## Films that contain gallium: calculated electron affinity, minimum direct gap and ionisation energy

The following table gives calculated values of electron affinity, minimum direct gap and ionisation energy for 8 films that contain gallium. The calculations were carried out in CP2K 2026.2 at the PBE+D3 level. The crystal structures were taken from an earlier relaxation with PBEsol.

| crystal | crystal structure | film | electron affinity (eV) | minimum direct gap (eV) | ionisation energy (eV) |
|---|---|---|---|---|---|
| AlGaAsN(11-20) | R3m | 7.1 Å | 4.50 | 0.472 | 4.97 |
| AlGa2As3(11-20) | P3m1 | 8.0 Å | 4.06 | 1.455 | 5.10 |
| GaIn4As3P2(11-20) | R3m | 8.4 Å | 3.93 | 1.095 | 5.03 |
| Ga2O3(0001) | R-3c | 4.5 Å | 3.80 | 2.491 | 6.25 |
| AlGaBi2(11-20) | P3m1 | 8.9 Å | 3.79 | 0.806 | 4.43 |
| LaGaO3(001) | Pnma | 11.0 Å | 3.59 | 2.599 | 6.13 |
| GaAlN2(010) | Cm | 7.9 Å | 3.45 | 2.277 | 5.73 |
| BaLiGaP2(100) | I-4m2 | 4.0 Å | 2.64 | 1.005 | 3.65 |

A general tendency emerges from the data, in that a larger minimum direct gap is usually found in crystals with a higher ionisation energy. An exception to the trend appears when AlGaAsN(11-20) is compared with BaLiGaP2(100). The ionisation energy of AlGaAsN(11-20), 4.97 eV, is higher than that of BaLiGaP2(100), 3.65 eV, and still its minimum direct gap is smaller, 0.472 eV against 1.005 eV. The mean minimum direct gap amounts to 1.007 eV among the 3 crystals that contain arsenic and to 1.836 eV among the remaining ones. The calculated minimum direct gap reaches its largest value for LaGaO3(001), namely 2.599 eV, and its smallest for AlGaAsN(11-20), namely 0.472 eV.